# Crystals that contain oxygen compared by minimum direct gap and effective electron mass

This table holds minimum direct gap and effective electron mass for 14 crystals that contain oxygen. The values come from PBE+D3(BJ) calculations run in GPAW 26.7.0. These calculations start from structures that had already been relaxed with PBE. Mean atomic masses are listed for reference. They follow from the formula alone.

```
crystal    structure  minimum direct gap (eV)  mean atomic mass (u)  electron mass (mₑ)
SnSiO4            C2                    2.895                    35                0.66
AlPO4         P6_3mc                    5.356                    20                0.60
PbGeO3           R32                    0.966                    66                0.58
Si2GeO6           C2                    4.789                    25                0.54
SiO2          P3_221                    6.068                    20                0.51
Na2SO           P31m                    1.552                    24                0.49
Si3GeO8         C2/m                    3.554                    24                0.42
Cd2SeSO8        Amm2                    2.289                    39                0.41
SiGe3N4O2         P1                    3.094                    33                0.39
MgSiO3           R32                    5.117                    20                0.38
ZnSiO3           R32                    3.386                    28                0.31
Mg3ZnO4         Cmmm                    3.237                    25                0.30
AlGa3O6           R3                    3.178                    33                0.26
Ga2O3           R-3c                    2.568                    37                0.21
```

Of all entries, SnSiO4 has the largest effective electron mass (0.66 mₑ) and Ga2O3 the smallest effective electron mass (0.21 mₑ). The effective electron masses do not follow the mean atomic masses in any recognisable pattern.